## Calculated defect formation energy and gap between filled and empty levels of sulfur vacancies

This table gives calculated defect formation energy and gap between filled and empty levels for 11 sulfur vacancies. The calculations used PBE and were run in VASP.

```
crystal	crystal structure	defect	defect formation energy (eV)	gap between filled and empty levels (eV)
Bi3SbTe3S3	–	S vacancy (next to 5 Bi and 1 Sb), sheet, cell of 19 atoms	1.6	0.32
La2SO2	P-3m1	S vacancy, cell of 29 atoms	4.7	0.32
Cd6Te2SeS3	P3m1	S vacancy (site 1 of 3), cell of 35 atoms	2.4	0.32
MgSn2Se2S	P-3m1	S vacancy, cell of 23 atoms	1.9	0.42
Sn2SeS3	–	S vacancy, sheet, cell of 35 atoms	1.4	0.46
Bi3SbS6	–	S vacancy (site 3 of 6), sheet, cell of 29 atoms	1.1	0.97
NbReWS6	–	S vacancy (next to 2 Nb and 1 W), sheet, cell of 26 atoms	2.7	1.04
MgS	rock salt	S vacancy, cell of 31 atoms	4.2	1.26
MgZn2Cd3S6	P3m1	S vacancy (site 1 of 6), cell of 35 atoms	2.9	1.30
Ga2TeS2	I4_1md	S vacancy, cell of 29 atoms	2.1	1.43
Zn2SeS	P3m1	S vacancy (site 1 of 2), cell of 31 atoms	3.5	1.54
```

No clear relation between the gap between filled and empty levels and the defect formation energy is apparent in this table. At 4.7 eV, the S vacancy in La2SO2 has the highest defect formation energy in the table, and the S vacancy in Bi3SbS6, at 1.1 eV, has the lowest.